### Band gap and mean nearest-neighbour distance of sheets that contain sulfur

Below are the band gap and mean nearest-neighbour distance of 12 sheets that contain sulfur. They were calculated with GPAW, using PBE+D3(BJ).

\begin{tabular}{lrrr}
\hline
crystal & form & band gap (eV) & mean nearest-neighbour distance (Å) \\
\hline
PtSeS & parallel, S over Se & 0.87 & 2.44 \\
In2S3 & parallel, S over a deeper S & 0.84 & 2.58 \\
SnSeS & turned 180°, Se over Sn & 0.69 & 2.64 \\
BiSbS3 & 3 layers & 0.52 & 2.73 \\
HfTeS & 3 layers & 0.00 & 2.66 \\
NbS2 & 3 layers & 0.00 & 2.47 \\
TaS2 & parallel, S over Ta & 0.00 & 2.47 \\
TaSnSe2S2 & single layer & 0.00 & 2.56 \\
HfTeS2 & single layer & 0.00 & 2.58 \\
ZrHf2TeS5 & 2 layers & 0.00 & 2.57 \\
Zr2TeSe2S & single layer & 0.00 & 2.65 \\
VWS4 & single layer & 0.00 & 2.37 \\
\hline
\end{tabular}

The calculated mean nearest-neighbour distance was largest for BiSbS3 (2.73 Å) and smallest for VWS4 (2.37 Å). The mean nearest-neighbour distance showed no clear dependence on band gap across the table.